**Values of minimum direct gap, ionisation energy and electron affinity for films with (110) faces**

Listed below are 15 films with (110) faces with their minimum direct gap, ionisation energy and electron affinity. All values were computed with LAK using VASP. The atomic positions and cell shapes come from an earlier relaxation with PBEsol.

\begin{tabular}{lrrrrr}
\hline
crystal & crystal structure & film & minimum direct gap (eV) & ionisation energy (eV) & electron affinity (eV) \\
\hline
NbN(110) & I4\_1md & 7.1 Å & 0.2 & 2.76 & 2.6 \\
BN(110) & zinc blende & 5.1 Å & 4.2 & 6.77 & 3.4 \\
InN(110) & – & 11 Å, In at the surface & 0.7 & 5.47 & 4.8 \\
AlN(110) & rock salt & 21.5 Å & 1.7 & 4.70 & 3.0 \\
InAs(110) & – & 9 Å, As at the surface & 1.4 & 5.21 & 3.9 \\
LiH(110) & rock salt & 18.3 Å & 3.8 & 4.69 & 0.9 \\
Li3ICl2(110) & I4/mmm & 13.7 Å & 5.6 & 6.46 & 1.1 \\
SiSn(110) & zinc blende & 10.6 Å, H-capped & 1.6 & 4.75 & 3.1 \\
Pb2SeS(110) & P4/mmm & 12.0 Å & 1.5 & 4.51 & 3.0 \\
YSc4N5(110) & I4/m & 5.1 Å & 1.8 & 4.18 & 2.5 \\
KH(110) & rock salt & 7.9 Å & 3.4 & 3.65 & 0.7 \\
CaTe(110) & rock salt & 4.5 Å & 2.5 & 5.00 & 2.5 \\
In2SbAs(110) & – & 9 Å, Sb at the surface & 1.1 & 4.61 & 3.6 \\
RbCl(110) & CsCl type & 16.5 Å & 5.2 & 5.87 & 0.7 \\
AlIn2N3(110) & – & 11 Å, Al at the surface & 0.9 & 5.49 & 4.7 \\
\hline
\end{tabular}

Li3ICl2(110) has the largest minimum direct gap in the table, 5.6 eV. The smallest is that of NbN(110), 0.2 eV. Crystals with a larger minimum direct gap tend to have a smaller electron affinity. A deviation: BN(110) has minimum direct gap 4.2 eV and electron affinity 3.4 eV, while NbN(110) has minimum direct gap 0.2 eV and electron affinity 2.6 eV. Although the minimum direct gap of BN(110) is larger, its electron affinity is larger. Comparison of Li3ICl2(110) with KH(110) gives a further exception. For minimum direct gap, Li3ICl2(110) gives 5.6 eV and KH(110) gives 3.4 eV, so Li3ICl2(110) has the larger minimum direct gap. For electron affinity, Li3ICl2(110) gives 1.1 eV and KH(110) gives 0.7 eV, so the electron affinity of Li3ICl2(110) is larger. The 4 crystals that contain indium have a mean minimum direct gap of 1.0 eV, the remaining ones 2.9 eV.